# Data on band gaps for crystals that contain zinc

The table lists band gaps for 14 crystals that contain zinc, calculated with PBEsol+D3(BJ) in GPAW. Lattice parameters and atomic positions come from an earlier relaxation with PBEsol. The mean atomic mass derives from the composition alone and was not part of the calculations.

<table>
<tr><th>crystal</th><th>mean atomic mass (u)</th><th>band gap (eV)</th></tr>
<tr><td>MgZn2CdTe4 (Cm)</td><td>97</td><td>1.18</td></tr>
<tr><td>MgZn2CdSe4 (Cm)</td><td>73</td><td>1.20</td></tr>
<tr><td>Mg2ZnO3 (P-3m1)</td><td>27</td><td>3.00</td></tr>
<tr><td>MgZn2CdO4 (Cm)</td><td>41</td><td>0.72</td></tr>
<tr><td>ZnSe2C2 (Pc)</td><td>49</td><td>0.00</td></tr>
<tr><td>Zn4HgSe2S3 (Cm)</td><td>72</td><td>0.21</td></tr>
<tr><td>Zn8Se3S5 (P3m1)</td><td>58</td><td>1.38</td></tr>
<tr><td>MgZn2CdS4 (Cm)</td><td>49</td><td>1.90</td></tr>
<tr><td>ZnHg3Te4 (P-43m)</td><td>147</td><td>0.00</td></tr>
<tr><td>MgZnSeS (P3m1)</td><td>50</td><td>1.92</td></tr>
<tr><td>Zn3HgS4 (Cm)</td><td>66</td><td>1.12</td></tr>
<tr><td>Zn2Al5Cu3 (Cm)</td><td>46</td><td>0.00</td></tr>
<tr><td>ZnSe (P6_3mc)</td><td>72</td><td>1.26</td></tr>
<tr><td>MgZnCdTe3 (P3m1)</td><td>97</td><td>0.98</td></tr>
</table>

- No clear relation between band gap and mean atomic mass is seen in this table.
- The 7 crystals that contain magnesium have a mean band gap of 1.56 eV, the remaining ones a mean of 0.57 eV.
- Along the series MgZn2CdO4 0.72 eV, MgZn2CdS4 1.90 eV, MgZn2CdSe4 1.20 eV, MgZn2CdTe4 1.18 eV, the band gap does not change monotonically down the group.

PBEsol+D3(BJ) usually underestimates band gaps relative to measurement.